VASP was used to calculate density, formation energy, mean nearest-neighbour distance and effective electron mass at the PBE level for 12 crystals of space group C222, and the table reports the values obtained.

```
crystal,density (g/cm³),formation energy (eV/atom),mean nearest-neighbour distance (Å),electron mass (mₑ)
Mg6Te4SeS,3.43,-1.003,2.668,0.20
RbKMg4As2S2,2.37,-0.801,2.597,0.16
Al6Sb4AsP,3.82,-0.253,2.569,0.13
Al3SbAs2,3.80,-0.353,2.528,0.13
Zn5Te2SeS2,4.94,-0.608,2.479,0.10
ZrHf2O6,4.00,-3.271,1.952,0.63
Si8GeSnC10,3.98,-0.058,1.919,0.31
Hf2SiGeO8,6.73,-2.715,1.878,0.59
ZrSi2O6,2.57,-2.947,1.667,0.64
HfSi2O6,3.54,-2.980,1.664,0.58
Si2SnO6,3.02,-2.289,1.661,0.63
Sn2CO6,3.78,-1.064,1.643,0.40
```

In general, where the mean nearest-neighbour distance is larger, the effective electron mass is smaller. Mg6Te4SeS and Zn5Te2SeS2 deviate from this tendency. Mg6Te4SeS has the larger mean nearest-neighbour distance of the two (2.668 Å against 2.479 Å), yet its effective electron mass is larger than that of Zn5Te2SeS2 (0.20 mₑ against 0.10 mₑ). A close match in mean nearest-neighbour distance between Si2SnO6 and Sn2CO6 (1.661 Å, 1.643 Å) is accompanied by a clear difference in effective electron mass (0.63 mₑ, 0.40 mₑ). Synthesizability is outside the scope of these calculations, and some of the crystals exist only on paper.